The table below lists the lattice parameter c, volume per atom and band gap of 12 crystals of space group R3m that contain iodine, all calculated at the PBE+D3(BJ) level with GPAW.

| crystal | c (Å) | volume per atom (Å³) | band gap (eV) |
|---|---|---|---|
| Hg2AsI | 22.926 | 34.01 | 0.00 |
| Cd2AsI | 22.506 | 32.80 | 0.00 |
| Hg2PI | 23.015 | 31.86 | 0.00 |
| Mg2AsI | 21.886 | 30.64 | 0.84 |
| ZnCdAsI | 21.364 | 30.48 | 0.00 |
| LuTlPI | 25.403 | 29.93 | 1.58 |
| Mg2PI | 21.925 | 29.05 | 1.17 |
| Zn2AsI | 21.371 | 26.86 | 0.37 |
| LiInPI | 20.302 | 24.11 | 0.63 |
| MgCuPI | 20.451 | 22.14 | 0.00 |
| MoAsI | 19.074 | 21.35 | 0.00 |
| AlAuPI | 19.722 | 21.28 | 0.00 |

There is a general tendency for the volume per atom to be larger in those crystals whose lattice parameter c is larger. Compare LuTlPI with Cd2AsI: the lattice parameter c is larger for LuTlPI (25.403 Å, against 22.506 Å), whereas the volume per atom is smaller (29.93 Å³, against 32.80 Å³). Band gaps calculated with PBE+D3(BJ) are usually smaller than measured ones.